### Computed Young's modulus and linear thermal expansion coefficient at 300 K for crystals that contain barium

For 10 crystals that contain barium, the Young's modulus and linear thermal expansion coefficient at 300 K have been calculated with PET-OMAD-S, using UPET 0.3.1. The results are collected in the table below.

```
crystal,structure,Young's modulus (GPa),linear thermal expansion at 300 K (×10⁻⁶/K)
BaSr,CsCl type,14,-9.5
BaSrMo2O8,I-4,73,13.6
Ba5Se4S,Immm,54,14.6
Ba2Mg4Bi3As,Cm,54,15.7
BaSr3Br2N2,Pm,64,19.7
BaLiAs,P-6m2,51,21.2
Ba3SrF8,Pm-3m,63,21.3
Ba2PCl,R-3m,40,22.4
BaBrF,P4/nmm,45,25.1
BaO2,I4/mmm,100,26.6
```

The largest linear thermal expansion coefficient at 300 K in the table belongs to BaO2 (26.6 ×10⁻⁶/K), the smallest to BaSr (-9.5 ×10⁻⁶/K). Within this set of crystals, the Young's modulus gives no reliable indication of the linear thermal expansion coefficient at 300 K. For the 4 entries that contain strontium, the mean linear thermal expansion coefficient at 300 K amounts to 11.3 ×10⁻⁶/K, as against 20.9 ×10⁻⁶/K for the remainder.